**Table of mean nearest-neighbour distance, band gap and electron affinity for films with (10-10) faces that contain selenium**

For 12 films with (10-10) faces that contain selenium, the table gives the mean nearest-neighbour distance, band gap and electron affinity calculated with PBEsol in Quantum ESPRESSO.

```
crystal          crystal structure                     film  mean nearest-neighbour distance (Å)  band gap (eV)  electron affinity (eV)
Cd3Se2S(10-10)                   –   11 Å, S at the surface                                2.533          1.204                   4.633
Zn2SeS(10-10)               P6_3mc                   16.8 Å                                2.318          1.496                   4.028
ZnSe(10-10)               wurtzite                   10.4 Å                                2.390          1.695                   3.953
Cd3TeSe2(10-10)             P6_3mc                    7.6 Å                                2.621          1.056                   4.274
CdPbSe2(10-10)              P6_3mc                    3.7 Å                                2.639          1.180                   3.923
Sn3Se2S(10-10)               P-3m1                   14.4 Å                                2.759          0.188                   4.280
Pb4SeS3(10-10)                R-3m                    3.6 Å                                2.659          0.756                   3.742
Pb3Te2Se(10-10)              P-3m1                    7.8 Å                                2.957          0.555                   4.141
CdSe(10-10)               wurtzite                   11.2 Å                                2.589          1.109                   4.561
Pb6Te5Se(10-10)              P-3m1                   11.7 Å                                3.030          0.437                   4.155
HgSe(10-10)                 P3_121                   13.5 Å                                2.523          0.883                   4.748
Cd3Te2Se(10-10)                  –  12 Å, Se at the surface                                2.691          1.117                   4.377
```

Of all entries, Pb6Te5Se(10-10) has the largest mean nearest-neighbour distance, at 3.030 Å, and Zn2SeS(10-10) the smallest, at 2.318 Å. Band gap and mean nearest-neighbour distance tend to move in opposite directions here: a larger mean nearest-neighbour distance mostly comes with a smaller band gap. One exception is CdPbSe2(10-10): its mean nearest-neighbour distance is larger than that of HgSe(10-10) (2.639 Å against 2.523 Å), yet its band gap is larger (1.180 eV against 0.883 eV). Cd3Te2Se(10-10) and Cd3TeSe2(10-10) also run against the trend. With 2.691 Å against 2.621 Å, Cd3Te2Se(10-10) has the larger mean nearest-neighbour distance, but its band gap of 1.117 eV is larger than the 1.056 eV found for Cd3TeSe2(10-10).